# Calculated outward shift of the neighbours and maximum shift of a host atom of point defects in crystals that contain antimony

Calculations with PBEsol in VASP 6.6.1 provided the outward shift of the neighbours and maximum shift of a host atom for the 14 point defects in crystals that contain antimony in the following table.

\begin{tabular}{lrrrr}
\hline
crystal & crystal structure & defect & mean outward shift of neighbours (Å) & max. shift of a host atom (Å) \\
\hline
In5Sb2As2P & Cm & Sb-on-As antisite (site 2 of 2), cell of 30 atoms & 0.135 & 0.2 \\
AlIn3Sb4 & P3m1 & Sb-on-In antisite (site 3 of 3), cell of 32 atoms & 0.126 & 0.1 \\
Sb3AsSe3 & R3m & Sb-on-Se antisite, cell of 28 atoms & 0.094 & 0.3 \\
Mg4AlSb & R-3m & Mg vacancy (10-fold site), cell of 23 atoms & -0.043 & 0.1 \\
Al3In3Sb5As & Pm & As-on-Sb antisite (site 4 of 5), cell of 24 atoms & -0.120 & 0.1 \\
Tl3SbS3 & R3m & S-on-Sb antisite, cell of 28 atoms & -0.137 & 0.1 \\
In4SbP3 & P-43m & P-on-Sb antisite, cell of 32 atoms & -0.186 & 0.2 \\
Al3GaSb2As2 & Pm & Sb vacancy (site 1 of 2), cell of 31 atoms & -0.232 & 0.6 \\
Ga6Sb3As2P & Pm & Ga vacancy (site 2 of 6), cell of 23 atoms & -0.343 & 0.4 \\
AlGaIn2Sb4 & R3m & Al vacancy, cell of 31 atoms & -0.355 & 0.8 \\
Al7Sb3As4 & R3m & Al vacancy (site 2 of 7), cell of 41 atoms & -0.380 & 0.4 \\
SrZrPd2Sb2 & R3m & Zr vacancy, cell of 23 atoms & -0.390 & 1.5 \\
InAlSb2 & Pmn2\_1 & In vacancy, cell of 31 atoms & -0.472 & 0.6 \\
Ga3Sb2P & P3m1 & P vacancy, cell of 23 atoms & -0.524 & 2.0 \\
\hline
\end{tabular}

- Of all entries, the Sb-on-As antisite in In5Sb2As2P has the largest outward shift of the neighbours (0.135 Å) and the P vacancy in Ga3Sb2P the smallest (−0.524 Å).
- Across the table, maximum shift of a host atom and outward shift of the neighbours tend to move in opposite directions: where the maximum shift of a host atom is larger, the outward shift of the neighbours is mostly smaller.
- One case against the tendency: the Sb-on-As antisite in In5Sb2As2P, with a larger maximum shift of a host atom than the Mg vacancy in Mg4AlSb (0.2 Å against 0.1 Å), has an outward shift of the neighbours of 0.135 Å, which is larger than the −0.043 Å of the Mg vacancy in Mg4AlSb.
- In the data for the Sb-on-Se antisite in Sb3AsSe3 and the S-on-Sb antisite in Tl3SbS3, too, the tendency does not hold. The maximum shift of a host atom is larger for the Sb-on-Se antisite in Sb3AsSe3 (0.3 Å) than for the S-on-Sb antisite in Tl3SbS3 (0.1 Å), yet the outward shift of the neighbours of the Sb-on-Se antisite in Sb3AsSe3 is larger, with 0.094 Å against −0.137 Å.
- Taking only the 4 crystals that contain gallium, the mean outward shift of the neighbours comes to −0.363 Å. The remaining crystals give −0.137 Å.